**Computed density and minimum direct gap of crystals of space group Pm-3m**

We calculated the density and minimum direct gap of 12 crystals of space group Pm-3m with r2SCAN in VASP, and the table collects the results. The mean atomic mass was obtained from the chemical formula rather than from the calculations.

| crystal | density (g/cm³) | minimum direct gap (eV) | mean atomic mass (u) |
|---|---|---|---|
| Mg3ZnS4 | 3.219 | 0.856 | 33 |
| Na3TeF | 3.541 | 3.337 | 43 |
| Ca4Te3S | 3.920 | 2.106 | 72 |
| Mg3TeC | 3.959 | 1.175 | 43 |
| Ba3CaBr8 | 4.157 | 4.364 | 91 |
| Sr4Te3S | 4.477 | 2.269 | 96 |
| Rb3AuO | 4.644 | 0.372 | 94 |
| Sr3SbN | 4.722 | 0.544 | 80 |
| Ba4Te3S | 4.814 | 2.079 | 121 |
| Ba3PbS4 | 4.860 | 2.070 | 93 |
| Cu4Br3Cl | 5.935 | 1.661 | 66 |
| Hf3TiO8 | 9.551 | 1.970 | 59 |

The minimum direct gap does not follow the density in any clear way here. Averaged over the 3 crystals that contain barium, the minimum direct gap is 2.838 eV. For the remaining crystals the mean is 1.588 eV.